Density and mean nearest-neighbour distance of crystals of three elements

Here the density and mean nearest-neighbour distance of 14 crystals of three elements are shown. Each value was calculated in UPET, with PET-OMat-S as the method.

| crystal | structure | density (g/cm³) | mean nearest-neighbour distance (Å) |
|---|---|---|---|
| Hf4CdPt | C2/m | 13.730 | 2.9421 |
| NiCuPt | P3m1 | 13.511 | 2.5442 |
| W2SiGe | P-6m2 | 12.554 | 2.5427 |
| Hf2TaSi2 | P4/mbm | 11.411 | 2.5773 |
| Pd6Si2Ge | P-6 | 9.609 | 2.5092 |
| Al2NiPt | Pmn2_1 | 9.127 | 2.5105 |
| AlCo2Ag3 | P2/m | 8.725 | 2.5944 |
| YIn4N5 | I4/mmm | 7.628 | 2.3189 |
| SnPb3Se4 | P4/mmm | 7.432 | 3.0656 |
| MgCdO2 | R-3m | 6.017 | 2.2195 |
| Cs2RbGa9 | I-4m2 | 5.060 | 2.8716 |
| Ge2SiN4 | I-42d | 4.952 | 1.7839 |
| K3Ag3As2 | R-3m | 4.230 | 2.9207 |
| Ti2Al5Ni | P2 | 3.890 | 2.7105 |

In this table, density and mean nearest-neighbour distance are not related in any clear way.